## Crystals of space group Immm that contain nitrogen, computed density, volume per atom and lattice parameter b

For 8 crystals of space group Immm that contain nitrogen, density, volume per atom and lattice parameter b were calculated with SevenNet-l3i5+D3(BJ), using SevenNet 0.13.0. The results are tabulated below. Unlike the other columns, mean atomic mass is fixed by the formula.

| crystal | density (g/cm³) | mean atomic mass (u) | volume per atom (Å³) | b (Å) |
|---|---|---|---|---|
| Sc2AlN3 | 4.25 | 26.5 | 10.3 | 4.412 |
| YAl4N5 | 4.62 | 26.7 | 9.6 | 4.404 |
| Al2GaN3 | 5.32 | 27.6 | 8.6 | 4.071 |
| YSc2Al2N5 | 4.58 | 30.3 | 11.0 | 4.528 |
| YSc4N5 | 4.73 | 33.9 | 11.9 | 4.579 |
| AlGa2N3 | 6.34 | 34.7 | 9.1 | 4.157 |
| Y2AlN3 | 5.43 | 41.1 | 12.6 | 4.784 |
| AlIn2N3 | 7.29 | 49.8 | 11.3 | 4.530 |

Lattice parameter b ranges from 4.071 Å for Al2GaN3 to 4.784 Å for Y2AlN3. Ordering by lattice parameter b and ordering by volume per atom give the same sequence, without exception. Mean lattice parameter b: 4.574 Å for the 4 crystals that contain yttrium, 4.293 Å for the rest.